Values of mean nearest-neighbour distance and surface energy across films that contain iron

The table below holds the mean nearest-neighbour distance and surface energy of 11 films that contain iron, obtained from PET-OMat-S calculations performed in UPET.

| crystal | crystal structure | film | mean nearest-neighbour distance (Å) | surface energy (J/m²) |
|---|---|---|---|---|
| FeB(001) | Pnma | 8.0 Å | 1.9210 | 2.84 |
| Fe2Ru(100) | Fmmm | 5.7 Å | 2.3632 | 2.52 |
| VFe(110) | CsCl type | 4.0 Å | 2.3169 | 2.45 |
| MnFe2Ni3(001) | P2/m | 6.1 Å | 2.4828 | 2.12 |
| GaFe2Co3(110) | P4/mmm | 6.0 Å | 2.4173 | 1.97 |
| Fe3Pt(111) | Cu3Au type | 8.5 Å | 2.5970 | 1.96 |
| CaMnFeP2(100) | I-4m2 | 7.6 Å | 2.3425 | 1.59 |
| Fe3Sn(0001) | P6_3/mmc | 4.3 Å | 2.5043 | 1.39 |
| LiFeAs(100) | P4/nmm | 5.7 Å | 2.4374 | 1.04 |
| FeSbTe(001) | P2_1/c | 11.7 Å | 2.4895 | 0.68 |
| Fe2TeSe(11-20) | P-6m2 | 4.0 Å | 2.4904 | 0.08 |

A larger mean nearest-neighbour distance mostly goes with a lower surface energy. MnFe2Ni3(001) departs from this trend: its mean nearest-neighbour distance of 2.4828 Å exceeds the 2.3425 Å of CaMnFeP2(100), yet its surface energy of 2.12 J/m² is higher than the 1.59 J/m² of CaMnFeP2(100). Likewise, Fe3Pt(111) combines a larger mean nearest-neighbour distance than LiFeAs(100) (2.5970 Å vs. 2.4374 Å) with a higher surface energy (1.96 J/m² vs. 1.04 J/m²). With similar mean nearest-neighbour distances of 2.4828 Å and 2.4904 Å, MnFe2Ni3(001) and Fe2TeSe(11-20) still differ markedly in surface energy: 2.12 J/m² against 0.08 J/m².